Listed below are 10 films with (100) faces together with their ionisation energy, band gap and electron affinity, as calculated with r2SCAN in VASP. The geometries used here come from an earlier relaxation with PBE.

| crystal | crystal structure | film | ionisation energy (eV) | band gap (eV) | electron affinity (eV) |
|---|---|---|---|---|---|
| NbVO5(100) | Pmn2_1 | 3.7 Å | 7.4 | 2.7 | 4.7 |
| SnCO4(100) | I-4 | 9.7 Å | 8.8 | 2.5 | 6.2 |
| SnSiO4(100) | P-42_1m | 9.1 Å | 7.8 | 2.4 | 5.4 |
| In5AsP4(100) | I-4m2 | 4.2 Å | 5.5 | 2.0 | 3.5 |
| Cd3Se2S(100) | Imm2 | 8.6 Å | 6.1 | 1.8 | 4.3 |
| In5As4P(100) | I-4m2 | 4.3 Å | 5.4 | 1.8 | 3.6 |
| Sn4PbSe5(100) | I4/mmm | 4.3 Å | 5.0 | 1.5 | 3.5 |
| Pb5SeS4(100) | Immm | 8.6 Å | 4.8 | 1.5 | 3.4 |
| BiSbSe3(100) | Pnma | 5.8 Å | 5.6 | 1.2 | 4.4 |
| AlIn2AsP2(100) | Imm2 | 6.2 Å | 5.6 | 0.9 | 4.6 |

- Crystals with a higher ionisation energy mostly show a larger electron affinity too, even if a few do not follow this pattern.
- A counterexample is provided by Cd3Se2S(100) and AlIn2AsP2(100). With an ionisation energy of 6.1 eV, Cd3Se2S(100) lies above AlIn2AsP2(100) at 5.6 eV, but its electron affinity, at 4.3 eV, is smaller than the 4.6 eV found for AlIn2AsP2(100).
- In this set, no crystal exceeds SnCO4(100) in electron affinity (6.2 eV), and none falls below Pb5SeS4(100) (3.4 eV).
- A useful split is between the 3 crystals that contain oxygen and the others. The mean electron affinity is 5.4 eV for the former and 3.9 eV for the latter.